Films with (11-20) faces: surface energy, electron affinity and band gap

For 16 films with (11-20) faces, we calculated surface energy, electron affinity and band gap with PBE in VASP. The results are in the table.

| crystal | crystal structure | film | surface energy (J/m²) | electron affinity (eV) | band gap (eV) |
|---|---|---|---|---|---|
| TiSiC2(11-20) | P6_3mc | 6.5 Å | 1.94 | 3.57 | 0.82 |
| MgAlInO4(11-20) | R3m | 8.3 Å | 1.14 | 3.93 | 1.77 |
| LaAlO3(11-20) | R-3c | 5.4 Å | 1.05 | 2.12 | 3.55 |
| AlBN2(11-20) | P3m1 | 8.6 Å | 0.86 | 2.45 | 2.67 |
| MgBeO2(11-20) | P3m1 | 4.5 Å | 0.80 | 2.19 | 3.26 |
| Al4AsP3(11-20) | R3m | 3.9 Å | 0.66 | 3.74 | 2.19 |
| La2ScFeO6(11-20) | P-6m2 | 3.8 Å | 0.57 | 3.04 | 0.38 |
| Al2Ga2Sb3As(11-20) | R3m | 10.8 Å | 0.47 | 4.14 | 0.62 |
| AlGaPN(11-20) | P3m1 | 3.5 Å | 0.29 | 3.14 | 2.38 |
| Ga2InSb2As(11-20) | P3m1 | 4.4 Å | 0.29 | 3.82 | 1.17 |
| AgSnSe2(11-20) | R-3m | 8.1 Å | 0.27 | 4.67 | 0.37 |
| HgGeAsN(11-20) | P3m1 | 3.9 Å | 0.23 | 3.60 | 1.59 |
| CsRbH2(11-20) | R-3m | 6.6 Å | 0.23 | 1.15 | 1.81 |
| ZnAlInS4(11-20) | R3m | 4.0 Å | 0.23 | 4.23 | 1.67 |
| ZnBeSe2(11-20) | P3m1 | 3.9 Å | 0.20 | 2.94 | 3.30 |
| ZnHg4S5(11-20) | R3m | 8.3 Å | 0.15 | 4.77 | 0.95 |

The electron affinity is largest for ZnHg4S5(11-20), with 4.77 eV, and smallest for CsRbH2(11-20), with 1.15 eV. Where the band gap is larger, the electron affinity is usually smaller. MgAlInO4(11-20) and La2ScFeO6(11-20) break the trend. With 1.77 eV, the band gap of MgAlInO4(11-20) is larger than the 0.38 eV of La2ScFeO6(11-20). The electron affinity of MgAlInO4(11-20) is larger, though: 3.93 eV against 3.04 eV.